This brief covers 10 crystals of space group C2/m. Their Poisson's ratio and minimum optical phonon frequency, as listed in the table, were calculated with MACE-MPA-0 in MACE 0.3.16.

```
crystal     Poisson's ratio  min. optical phonon at Γ (cm⁻¹)
TiAl6W                0.235                            145.1
ZrHf5C6               0.214                            138.7
BaCa3O4               0.240                             97.5
ZrHfCo4Si4            0.273                             70.6
Ba2Cu2O3              0.349                             49.0
SrEuGa8               0.296                             27.1
SrLaGa8               0.299                             25.8
Ti3VO8                0.290                            -75.6
Ta4VCr2N7             0.379                            -94.2
Sr3Pt2O7              0.322                           -115.6
```

The table shows minimum optical phonon frequency and Poisson's ratio moving in opposite directions: where the minimum optical phonon frequency is higher, the Poisson's ratio is mostly lower. The tendency does not hold for Ba2Cu2O3 compared with Ti3VO8. Although the minimum optical phonon frequency of Ba2Cu2O3 is higher, 49.0 cm⁻¹ as opposed to -75.6 cm⁻¹, its Poisson's ratio of 0.349 is higher than the 0.290 of Ti3VO8. In terms of minimum optical phonon frequency, TiAl6W (145.1 cm⁻¹) and Sr3Pt2O7 (-115.6 cm⁻¹) mark the two ends of the range.

Imaginary phonon frequencies appear in the table as negative values. When one occurs, the structure cannot be regarded as stable in this form.